The table covers 6 point defects in crystals that contain indium. Its columns give the distance to the site's neighbours and change in volume per atom, as calculated with HSEsol in the unnamed code.

```
crystal  crystal structure                      defect  mean distance to neighbours (Å)  change in volume (%)
InNi             CsCl type  Al-doped, cell of 32 atoms                           2.5436                  -1.2
InN               wurtzite                    6.25% Mn                           2.0054                  -1.6
InP              rock salt   N-doped, cell of 32 atoms                           2.5745                  -0.8
In2Ag               I4/mcm  Cd-doped, cell of 24 atoms                           2.9668                   1.3
InSb                  Cmcm  Sn-doped, cell of 24 atoms                           3.0064                  -0.4
InAs           zinc blende  Cl-doped, cell of 32 atoms                           2.8237                   2.3
```

Most crystals with a larger change in volume per atom also show a larger distance to the site's neighbours. Compare Cl-doped InAs and Sn-doped InSb. The change in volume per atom is 2.3 % for Cl-doped InAs and -0.4 % for Sn-doped InSb. The distance to the site's neighbours is 2.8237 Å for Cl-doped InAs and 3.0064 Å for Sn-doped InSb. So Cl-doped InAs has the larger change in volume per atom but the smaller distance to the site's neighbours. The smallest change in volume per atom is found for InN with 6.25% Mn, with -1.6 %. The largest is found for Cl-doped InAs, with 2.3 %.